# Volume per atom and density across a set of crystals that contain carbon

We calculated the volume per atom and density of 7 crystals that contain carbon with PBE, running the calculations in GPAW 26.7.0. The table gathers the results. The mean atomic mass is listed for convenience. It is taken from the formula, not from the calculations.

```json
[
  {"crystal": "Ta2NbVC2 (P3m1)", "volume per atom (Å³)": 13.32, "mean atomic mass (u)": 88.30, "density (g/cm³)": 11.01},
  {"crystal": "Hf2NbC2N (I4mm)", "volume per atom (Å³)": 11.89, "mean atomic mass (u)": 81.32, "density (g/cm³)": 11.36},
  {"crystal": "LiAgB2C2 (P-3m1)", "volume per atom (Å³)": 8.89, "mean atomic mass (u)": 26.74, "density (g/cm³)": 5.00},
  {"crystal": "Cs2CdFeC6N6 (Fm-3m)", "volume per atom (Å³)": 19.67, "mean atomic mass (u)": 36.89, "density (g/cm³)": 3.11},
  {"crystal": "HfSi7C8 (Pm)", "volume per atom (Å³)": 11.24, "mean atomic mass (u)": 29.45, "density (g/cm³)": 4.35},
  {"crystal": "ZrTaAlC3 (C2/m)", "volume per atom (Å³)": 11.42, "mean atomic mass (u)": 55.86, "density (g/cm³)": 8.12},
  {"crystal": "Si4GeSn2C5 (P3m1)", "volume per atom (Å³)": 14.02, "mean atomic mass (u)": 40.20, "density (g/cm³)": 4.76}
]
```

The highest density belongs to Hf2NbC2N (11.36 g/cm³), the lowest to Cs2CdFeC6N6 (3.11 g/cm³). In this table, mean atomic mass and density tend to move in the same direction, with a higher mean atomic mass in most cases pairing with a higher density.

Cs2CdFeC6N6 and LiAgB2C2 run against this tendency. Cs2CdFeC6N6 has the higher mean atomic mass of the two (36.89 u and 26.74 u), while its density is lower (3.11 g/cm³ and 5.00 g/cm³). The atoms of Cs2CdFeC6N6 take up more room than those of LiAgB2C2, at 19.67 Å³ against 8.89 Å³. That is why Cs2CdFeC6N6 is less dense, even though its atoms are heavier.